Crystals of space group P4/nmm: birefringence, basal-plane thermal expansion coefficient at 300 K and entropy at 298 K

The birefringence, basal-plane thermal expansion coefficient at 300 K and entropy at 298 K of 6 crystals of space group P4/nmm were calculated with PBEsol in Quantum ESPRESSO and are listed below.

```
crystal  birefringence, extraordinary less ordinary index  basal-plane thermal expansion coefficient at 300 K (×10⁻⁶/K)  entropy at 298 K (J/(K·mol of atoms))
RbLiSe                                              -0.06                                                         29.45                                   37.8
BaClF                                               -0.01                                                         26.00                                   35.7
CsLiSe                                              -0.07                                                         31.82                                   40.1
PbClF                                               -0.14                                                         30.45                                   39.4
SrClF                                               -0.02                                                         26.07                                   31.9
NaLiSe                                              -0.03                                                         33.86                                   31.3
```

Birefringence: maximum -0.01 (BaClF), minimum -0.14 (PbClF). The birefringence tends to be lower where the entropy at 298 K is higher. This does not hold for BaClF and NaLiSe. The entropy at 298 K of BaClF, 35.7 J/(K·mol of atoms), exceeds the 31.3 J/(K·mol of atoms) of NaLiSe, but the birefringence of BaClF is higher: -0.01 against -0.03.